### Table: maximum gap near the Fermi level and maximum atomic spin moment of point defects in crystals that contain oxygen

For 12 point defects in crystals that contain oxygen, we calculated the maximum gap near the Fermi level and maximum atomic spin moment with PBEsol, using VASP 6.6.1. The results are collected in the following table.

```
crystal,crystal structure,defect,max. gap near the Fermi level (eV),max. spin moment of an atom (μB)
LaYO3,P3m1,"La vacancy, cell of 29 atoms",4.1,0.24
LuScTa2O8,P2,"Ta interstitial, cell of 25 atoms",2.7,0.32
LiTaO3,R3c,"Zr-doped, cell of 40 atoms",3.6,0.08
LiAlO2,P4_12_12,"Co-doped, cell of 32 atoms",1.5,2.84
SiGeO4,Pc,"Si vacancy, cell of 23 atoms",2.3,0.80
SiO2,C2,5% Sb,3.4,0.23
Mg3ZnO4,C2/m,"Mg vacancy (site 1 of 2), cell of 31 atoms",3.3,0.20
BeO,wurtzite,"Be vacancy, cell of 35 atoms",7.0,0.32
MgZnO2,R-3m,"Zn vacancy, cell of 31 atoms",2.4,0.24
Mg4ZnO5,R-3m,"Zn vacancy, cell of 39 atoms",3.7,0.20
MnWO4,P2/c,"Mo-doped, cell of 24 atoms",0.2,4.27
BaTiO3,R3m,8.33% N,1.3,0.47
```

The maximum atomic spin moment is largest for Mo-doped MnWO4 (4.27 μB) and smallest for Zr-doped LiTaO3 (0.08 μB). The maximum gap near the Fermi level and the maximum atomic spin moment tend to move in opposite directions: where the maximum gap near the Fermi level is larger, the maximum atomic spin moment is usually smaller. An exception: the Be vacancy in BeO has a maximum gap near the Fermi level of 7.0 eV and the Mg vacancy in Mg3ZnO4 one of 3.3 eV, so the maximum gap near the Fermi level of the Be vacancy in BeO is larger. Even so, the maximum atomic spin moment of the Be vacancy in BeO (0.32 μB) is larger than that of the Mg vacancy in Mg3ZnO4 (0.20 μB).